# Density of states near the Fermi level and volume per atom for crystals of two elements

We calculated density of states near the Fermi level and volume per atom for 12 crystals of two elements. The method was MS2. The program was GPAW 26.7.0. The results are listed below. Mean atomic masses were not calculated by the method. They are taken from the formula.

```
crystal	structure	DOS within 0.2 eV of the Fermi level (states/eV per atom)	mean atomic mass (u)	volume per atom (Å³)
MnPt3	Cu3Au type	0.720	160	14.59
TaRu	CsCl type	1.518	141	15.52
VIr	P4/mmm	1.036	122	13.54
LaGa2	P6/mmm	0.516	93	23.44
Zr3Cu	Cu3Au type	1.239	84	19.60
WSi2	I4/mmm	0.083	80	13.42
NiCu5	C2/m	0.420	63	11.12
Ga4C	P-43m	0.316	58	15.87
MnNi3	Cu3Au type	0.496	58	11.01
LiAg	CsCl type	0.295	57	15.25
Ni3S2	R32	0.406	48	13.02
Al2Cu	antifluorite	0.277	39	15.74
```

A higher density of states near the Fermi level tends to go with a higher mean atomic mass. Ni3S2 and WSi2 are one exception to this. The density of states near the Fermi level of Ni3S2 is higher (0.406 states/eV per atom against 0.083 states/eV per atom). Its mean atomic mass is lower (48 u against 80 u). The density of states near the Fermi level ranges from 0.083 states/eV per atom for WSi2 to 1.518 states/eV per atom for TaRu.